# Defect formation energy, maximum shift of a host atom, density of states near the Fermi level and outward shift of the neighbours in point defects in crystals that contain zirconium

Calculations with LDA in CP2K provide the defect formation energy, maximum shift of a host atom, density of states near the Fermi level and outward shift of the neighbours of the 8 point defects in crystals that contain zirconium compiled below.

```
crystal      crystal structure                                                defect  defect formation energy (eV)  max. shift of a host atom (Å)  DOS within 0.4 eV of the Fermi level (states/eV per atom)  mean outward shift of neighbours (Å)
ZrSnSe2S2                   Pm  Se vacancy (next to 2 Sn and 1 Zr), cell of 23 atoms                          0.89                           0.29                                                        0.2                                 0.204
Sc2ZrAs2Se2               Pmmm     Se-on-As antisite (4-fold site), cell of 28 atoms                         -1.45                           0.03                                                        0.3                                 0.013
ZrTiSe4                   P2/m  Se vacancy (next to 1 Ti and 2 Zr), cell of 23 atoms                          2.39                           0.35                                                        0.3                                 0.299
ZrTe2                CdI2 type                          Zr vacancy, cell of 26 atoms                          1.75                           0.96                                                        0.4                                -0.091
ZrGeSb                  P4/nmm                          Zr vacancy, cell of 23 atoms                          4.18                           0.19                                                        0.5                                -0.039
ZrTi3Si8                  C222            Si vacancy (site 1 of 3), cell of 23 atoms                          2.83                           0.11                                                        0.5                                -0.018
ZrMoS4                    Pmma   S vacancy (next to 1 Mo and 2 Zr), cell of 23 atoms                          2.53                           0.30                                                        0.5                                 0.111
Zr4Co7Ge6                Im-3m                          Zr vacancy, cell of 33 atoms                          3.73                           0.16                                                        0.6                                -0.075
```

No clear relation between maximum shift of a host atom and density of states near the Fermi level is apparent in this table. The maximum shift of a host atom ranges from 0.03 Å for the Se-on-As antisite in Sc2ZrAs2Se2 to 0.96 Å for the Zr vacancy in ZrTe2.

The energies given are for neutral defects, where atoms are exchanged with the pure elements.